## Survey of band gap and mean nearest-neighbour distance across single layers

Calculations with r2SCAN in GPAW give the band gap and mean nearest-neighbour distance of 20 single layers. The table collects the results.

| crystal | band gap (eV) | mean nearest-neighbour distance (Å) |
|---|---|---|
| TiTeS | 0.0 | 2.536 |
| GeBi2Te3Se | 0.3 | 2.984 |
| PtSn3Se6S2 | 1.3 | 2.545 |
| NbW3SeS7 | 0.0 | 2.420 |
| Ga8TeSe3S4 | 2.4 | 2.393 |
| CuSe | 0.0 | 2.428 |
| Ga2TeSe2 | 0.0 | 2.622 |
| ScGeBiS4 | 1.5 | 2.643 |
| NbSeO | 0.0 | 2.262 |
| VGaGeC | 0.0 | 2.241 |
| Ga2AgSbS5 | 0.0 | 2.397 |
| NbWTe4 | 0.0 | 2.772 |
| ZrReS4 | 0.0 | 2.423 |
| HfGeO3 | 3.1 | 2.006 |
| HfTiTe2Se2 | 0.0 | 2.662 |
| ZnSnTe2 | 1.2 | 2.713 |
| Al2TeS | 1.5 | 2.495 |
| HfSiTe | 0.0 | 2.766 |
| WMo3Se2S6 | 1.6 | 2.424 |
| TiPtSe2S2 | 0.7 | 2.407 |

The mean nearest-neighbour distance spans a range from 2.006 Å for HfGeO3 to 2.984 Å for GeBi2Te3Se. For these crystals, the mean nearest-neighbour distance and the band gap appear to be unrelated. The crystals Ga2AgSbS5 and WMo3Se2S6 have almost equal mean nearest-neighbour distance (2.397 Å and 2.424 Å). Yet their band gap is clearly different (0.0 eV and 1.6 eV).